Calculated density and mean nearest-neighbour distance of crystals that contain germanium

The table lists the density and mean nearest-neighbour distance of 11 crystals that contain germanium, calculated with PET-OMAD-S in UPET. The mean atomic mass requires no calculation, since the formula alone fixes it.

```
crystal     structure  mean atomic mass (u)  density (g/cm³)  mean nearest-neighbour distance (Å)
ZrSi3Ge2C2        R3m                    43            4.816                               2.1256
Mg3SiGe2N6       P31m                    28            3.939                               1.8224
Ge5Sn2C            Pm                    77            5.616                               2.3409
Ti2WSi3Ge3         C2                    65            7.466                               2.5746
Si3GeO8           P-4                    24            2.580                               1.6359
Hf3Ge2       P6_3/mmc                   136           10.449                               2.6151
NbGe2            Fddd                    79            8.297                               2.6354
Si5Ge3          P-4m2                    45            3.560                               2.3805
GeO2             C2/c                    35            3.654                               1.7383
Ge2SnPb          Pmm2                   118            6.517                               2.6153
Ge2SnTe3           Cm                   108            6.439                               2.8741
```

Among these crystals, the density is highest for Hf3Ge2 (10.449 g/cm³) and lowest for Si3GeO8 (2.580 g/cm³). Ordered by density, the crystals fall roughly into the same order of mean atomic mass. Compared with Si5Ge3, Mg3SiGe2N6 has a higher density (3.939 g/cm³ against 3.560 g/cm³) but a lower mean atomic mass (28 u against 45 u), contrary to the trend. Although the atoms of Si5Ge3 are heavier than those of Mg3SiGe2N6, Si5Ge3 is the less dense crystal. Density is mean atomic mass over volume per atom, and the volume per atom of Si5Ge3, 20.89 Å³, exceeds that of Mg3SiGe2N6, 11.60 Å³, enough to outweigh the greater mass. Averaged over the 5 crystals that contain silicon, the density is 4.472 g/cm³, against 6.829 g/cm³ for the rest. The calculations leave open whether each of these crystals can be made, and several exist only as theoretical structures.